For 20 crystals that contain zirconium, the maximum instantaneous d-shell moment and maximum lasting d-shell moment given below were calculated with PBEsol+DMFT using w2dynamics. The calculations start from structures that had already been relaxed with r2SCAN. DMFT describes the paramagnet at 600 K.

```
crystal    structure  max. instantaneous moment of a d shell (μB)  max. lasting moment of a d shell (μB)
Zr2V2C3N        R-3m                                        1.786                                    0.3
ZrHfTiAlN       Amm2                                        1.579                                    0.1
ZrTaVSi6          P2                                        1.855                                    0.2
ZrMoSi          Fmmm                                        1.783                                    0.1
Zr3VC4          Cmmm                                        1.737                                    0.2
ZrTiW2N2        Amm2                                        1.494                                    0.1
Zr6NiGe2       P-62m                                        1.073                                    0.0
ZrTi2NbN4     P4/mmm                                        1.595                                    0.1
ZrTiV2O8          P1                                        1.555                                    1.0
Zr2NbN3        P-3m1                                        1.603                                    0.1
ZrTiSi3Ge         C2                                        1.620                                    0.1
ZrAlNi2     P6_3/mmc                                        1.013                                    0.0
ZrNb2CN2        Imm2                                        1.628                                    0.1
ZrTiC2         P-3m1                                        1.479                                    0.1
ZrFeCo          Imma                                        2.069                                    1.1
ZrCo       CsCl type                                        1.525                                    0.6
ZrHf2TiN2       Amm2                                        1.493                                    0.1
ZrNbC2         P-3m1                                        1.658                                    0.1
Zr2Ni         I4/mcm                                        1.039                                    0.0
ZrHf2VN4        P3m1                                        1.804                                    0.6
```

The maximum instantaneous d-shell moment is largest for ZrFeCo, with 2.069 μB, and smallest for ZrAlNi2, with 1.013 μB. Where the maximum instantaneous d-shell moment is larger, the maximum lasting d-shell moment is usually larger too. One departure from the trend concerns ZrMoSi and ZrCo. The maximum instantaneous d-shell moment is 1.783 μB for ZrMoSi and 1.525 μB for ZrCo, while the maximum lasting d-shell moment is 0.1 μB and 0.6 μB respectively, so the maximum lasting d-shell moment of ZrMoSi is smaller. The maximum instantaneous d-shell moment hardly distinguishes ZrHfTiAlN from ZrTiV2O8, at 1.579 μB and 1.555 μB, whereas the maximum lasting d-shell moment differs clearly: 0.1 μB against 1.0 μB. Averaged over the 3 crystals that contain nickel, the maximum instantaneous d-shell moment is 1.042 μB, compared with 1.663 μB for the remaining entries.